**Volume per atom, net spin moment per atom and lattice parameter b calculated for crystals of space group P2/m that contain oxygen**

We report here the volume per atom, net spin moment per atom and lattice parameter b of 7 crystals of space group P2/m that contain oxygen, as calculated at the PBE level in Quantum ESPRESSO. Unlike the other columns, the mean atomic mass is obtained from the formula rather than from the calculations.

```
crystal,volume per atom (Å³),net moment per atom (μB),b (Å),mean atomic mass (u)
Ta3VO8,11.709,0.2,3.00,60.15
MnNiO2,10.018,0.0,3.09,36.41
Mn3MoO8,9.910,0.3,2.87,32.40
LiV2O4,10.334,0.4,2.90,24.69
Li4CoCuO4,9.539,0.2,2.81,21.42
Li4FeCuO4,9.653,0.3,2.78,21.11
Li4MnCuO4,9.835,0.4,2.83,21.02
```

MnNiO2 shows the largest lattice parameter b (3.09 Å) and Li4FeCuO4 the smallest (2.78 Å). Crystals with a larger lattice parameter b generally have a larger volume per atom as well. The comparison of MnNiO2 with Ta3VO8 runs counter to this trend. Although MnNiO2 has the larger lattice parameter b of the two (3.09 Å against 3.00 Å), its volume per atom is smaller (10.018 Å³ against 11.709 Å³). The 3 crystals that contain copper have a mean lattice parameter b of 2.81 Å, compared with 2.96 Å for the remainder.

Whether all of these crystals can be prepared is not something the present calculations can decide, and several exist only on paper.